Using VASP 6.6.1 with PBEsol, I obtained the volume per atom, Poisson's ratio, shear modulus and bulk modulus of 15 crystals of three elements, listed in the table below.

| crystal | structure | volume per atom (Å³) | Poisson's ratio | shear modulus (GPa) | bulk modulus (GPa) |
|---|---|---|---|---|---|
| Al5InN6 | P4/mmm | 9.2 | 0.20 | 176.24 | 235 |
| VSiGe | P4/nmm | 13.4 | 0.20 | 121.82 | 163 |
| SiSn3C4 | P-43m | 14.3 | 0.23 | 101.94 | 154 |
| SrAl2Si2 | P-3m1 | 22.2 | 0.24 | 38.86 | 62 |
| MgAs2P2 | P2_1/c | 21.2 | 0.26 | 30.37 | 53 |
| ScAl5N6 | R3 | 11.0 | 0.28 | 94.94 | 186 |
| LuAuSn | half-Heusler | 23.5 | 0.29 | 47.05 | 96 |
| La4TeS3 | Pm-3m | 26.7 | 0.30 | 37.55 | 80 |
| Zn5Te2Se3 | Imm2 | 24.5 | 0.30 | 26.70 | 58 |
| LiGaS2 | I-42d | 19.7 | 0.30 | 21.48 | 47 |
| LuNiP | half-Heusler | 16.2 | 0.31 | 55.23 | 131 |
| BaSnF6 | R-3m | 15.0 | 0.32 | 22.58 | 55 |
| Mg6Te5Se | Cm | 32.1 | 0.36 | 12.19 | 38 |
| NbVN2 | P3m1 | 11.6 | 0.42 | 40.70 | 245 |
| HgCN2 | R-3m | 13.9 | 0.44 | 11.69 | 89 |

The smallest volume per atom in this set is that of Al5InN6 (9.2 Å³), and the largest is that of Mg6Te5Se (32.1 Å³). There is a general tendency for the volume per atom to be smaller when the bulk modulus is higher. This does not hold for LuAuSn and BaSnF6. Although the bulk modulus of LuAuSn is higher (96 GPa compared with 55 GPa), its volume per atom of 23.5 Å³ is larger than the 15.0 Å³ of BaSnF6. The mean volume per atom is 27.8 Å³ among the 3 crystals that contain tellurium and 15.9 Å³ among the others.